### Crystals of space group P-6m2: transverse speed of sound, elastic constant C12 and shear modulus

The table below lists 13 crystals of space group P-6m2 with their transverse speed of sound, elastic constant C12 and shear modulus, all calculated with SevenNet-0 in SevenNet 0.13.0.

| crystal | transverse speed of sound (km/s) | C12 (GPa) | shear modulus (GPa) |
|---|---|---|---|
| NaAuHg | 1.08 | 43.84 | 12 |
| In3Cu5 | 1.33 | 106.15 | 15 |
| Ti2V | 1.91 | 101.70 | 19 |
| Zr2V | 1.77 | 89.20 | 20 |
| ZnCd2O3 | 1.97 | 110.24 | 25 |
| CoNi2Pd | 2.52 | 184.22 | 61 |
| Ta3V2N5 | 2.54 | 207.88 | 75 |
| TiW2CN2 | 2.56 | 301.68 | 80 |
| ZrVN2 | 3.67 | 198.85 | 91 |
| VW2N3 | 2.68 | 264.00 | 92 |
| VMo2N3 | 3.48 | 242.90 | 98 |
| VCr2N3 | 4.01 | 304.85 | 104 |
| W3Mo2C5 | 3.31 | 292.47 | 139 |

The highest transverse speed of sound in the table belongs to VCr2N3 (4.01 km/s), and the lowest to NaAuHg (1.08 km/s). On the whole, the transverse speed of sound goes up with the shear modulus: where the shear modulus is higher, the transverse speed of sound is mostly higher too. For W3Mo2C5 against ZrVN2 it works the other way: the higher shear modulus belongs to W3Mo2C5 (139 GPa against 91 GPa), but the transverse speed of sound of W3Mo2C5 is lower (3.31 km/s against 3.67 km/s). The series VCr2N3 4.01 km/s, VMo2N3 3.48 km/s, VW2N3 2.68 km/s differs in one element only, taken further down the same group each time. The transverse speed of sound goes down at each step.